# Point defects in crystals that contain potassium and their gap between filled and empty levels and maximum atomic spin moment

Here we collect the gap between filled and empty levels and maximum atomic spin moment of 15 point defects in crystals that contain potassium. The values come from calculations with HSE06, run in VASP. These calculations start from structures relaxed beforehand with PBE.

```
crystal    crystal structure                                                                  defect  gap between filled and empty levels (eV)  max. spin moment of an atom (μB)
RbKH2                   R-3m                                            Rb vacancy, cell of 27 atoms                                       0.2                             0.051
K2NaCl3                P-3m1  Na vacancy, −1.2% biaxial strain in the (0001) plane, cell of 23 atoms                                       0.0                             0.125
KBr                     R-3m      S-doped, −2.4% biaxial strain in the (111) plane, cell of 32 atoms                                       2.0                             0.509
K2BiSbO6                  R3                                              Ge-doped, cell of 40 atoms                                       0.8                             0.167
KNaLi2Se2               P4mm                          12.5% P, +1% biaxial strain in the (001) plane                                       0.0                             0.327
K2PtBr4               P4/mmm                       12.5% Se, +2.4% biaxial strain in the (001) plane                                       1.4                             0.411
KNiF3       cubic perovskite                                                                 16.7% O                                       0.8                             1.916
KMgF3       cubic perovskite                                              Bi-doped, cell of 35 atoms                                       0.9                             0.543
K2AgBi                  Cmcm                                                                  25% Ge                                       0.7                             0.252
K2PtCl4               P4/mmm                                              Se-doped, cell of 28 atoms                                       1.5                             0.415
K4I3Cl                 Pm-3m                      K vacancy (next to 2 Cl and 4 I), cell of 31 atoms                                       0.1                             0.106
KBa4Sb3O                Fmmm                                              La-doped, cell of 36 atoms                                       0.0                             0.126
K2CaC2O6                R-3m                                              Ba-doped, cell of 44 atoms                                       0.0                             0.012
K2Sn2O3                 R-3m                                              Bi-doped, cell of 28 atoms                                       0.0                             0.275
CsKTeCl6               F-43m                                            Cl vacancy, cell of 35 atoms                                       1.7                             0.406
```

The maximum atomic spin moment tends to follow the gap between filled and empty levels. When the gap between filled and empty levels is larger, the maximum atomic spin moment is mostly larger. The Cl vacancy in CsKTeCl6 and KNiF3 with 16.7% O go against this trend. The Cl vacancy in CsKTeCl6 has the larger gap between filled and empty levels of the two, 1.7 eV against 0.8 eV. Yet its maximum atomic spin moment is smaller: 0.406 μB against 1.916 μB. We can split the table in two. The 4 crystals that contain oxygen average 0.2 eV in gap between filled and empty levels. The others average 0.8 eV.